### Selected crystals that contain nitrogen: calculated minimum direct gap, maximum zone-centre phonon frequency without LO shift, electronic permittivity and isotopically pure lattice thermal conductivity at 300 K

The table lists the minimum direct gap, maximum zone-centre phonon frequency without LO shift, electronic permittivity and isotopically pure lattice thermal conductivity at 300 K of 13 crystals that contain nitrogen, calculated with PBEsol in VASP.

| crystal | minimum direct gap (eV) | max. phonon at Γ, no LO shift (cm⁻¹) | electronic relative permittivity | lattice thermal conductivity at 300 K, single isotopes (W/(m K)) |
|---|---|---|---|---|
| LiMgN (half-Heusler) | 2.440 | 494.5 | 5.0 | 21.1 |
| ScIn2N3 (Immm) | 1.314 | 518.9 | 9.7 | 11.0 |
| LuSc3N4 (P-43m) | 2.271 | 602.1 | 6.7 | 34.0 |
| Li4NCl (R-3m) | 1.924 | 619.4 | 4.1 | 3.3 |
| Li4BrN (R-3m) | 1.873 | 628.7 | 4.4 | 3.2 |
| Al2GaN3 (Immm) | 2.802 | 644.7 | 5.9 | 24.9 |
| Al2InN3 (P-3m1) | 2.913 | 700.7 | 6.6 | 14.4 |
| ScAl2InN4 (R-3m) | 2.306 | 718.9 | 7.7 | 11.0 |
| MgSiN2 (R-3m) | 5.145 | 765.0 | 5.1 | 43.5 |
| Hf2N2O (I4/mmm) | 2.154 | 811.1 | 5.4 | 26.7 |
| SiGe5N8 (R-3m) | 2.127 | 848.5 | 6.6 | 51.5 |
| BNO4 (I-4) | 6.473 | 974.2 | 3.3 | 71.6 |
| P3N5 (Imm2) | 3.175 | 1164.5 | 5.3 | 85.6 |

- No crystal in the table exceeds P3N5 in isotopically pure lattice thermal conductivity at 300 K (85.6 W/(m K)), and none falls below Li4BrN (3.2 W/(m K)).
- Crystals with a higher isotopically pure lattice thermal conductivity at 300 K tend to have a higher maximum zone-centre phonon frequency without LO shift.
- Counter to this, LuSc3N4 combines a higher isotopically pure lattice thermal conductivity at 300 K than ScAl2InN4 (34.0 W/(m K) against 11.0 W/(m K)) with a lower maximum zone-centre phonon frequency without LO shift (602.1 cm⁻¹ against 718.9 cm⁻¹).
- For the 3 members that contain lithium, the mean isotopically pure lattice thermal conductivity at 300 K is 9.2 W/(m K). For all other members it is 37.4 W/(m K).